Elemental crystals: density of states near the Fermi level, volume per atom and density

We report here the density of states near the Fermi level, volume per atom and density of 8 elemental crystals. Each value comes from a PBE+D2 calculation run in Quantum ESPRESSO.

\begin{tabular}{lrrrr}
\hline
crystal & structure & DOS within 0.2 eV of the Fermi level (states/eV per atom) & volume per atom (Å³) & density (g/cm³) \\
\hline
Ag & hcp & 0.29 & 17.610 & 10.17 \\
Se & Pbam & 0.49 & 22.310 & 5.88 \\
Sn & diamond & 0.05 & 34.238 & 5.76 \\
Se & Pm-3m & 0.48 & 21.880 & 5.99 \\
Sn & hcp & 0.56 & 28.981 & 6.80 \\
Sn & I4\_1/amd & 0.47 & 26.998 & 7.30 \\
Ag & P6\_3/mmc & 0.28 & 17.584 & 10.19 \\
Te & C2/m & 0.49 & 31.211 & 6.79 \\
\hline
\end{tabular}

Comparing the density of states near the Fermi level with the volume per atom across the table reveals no consistent pattern. The density of states near the Fermi level ranges from 0.05 states/eV per atom for Sn (diamond) to 0.56 states/eV per atom for Sn (hcp).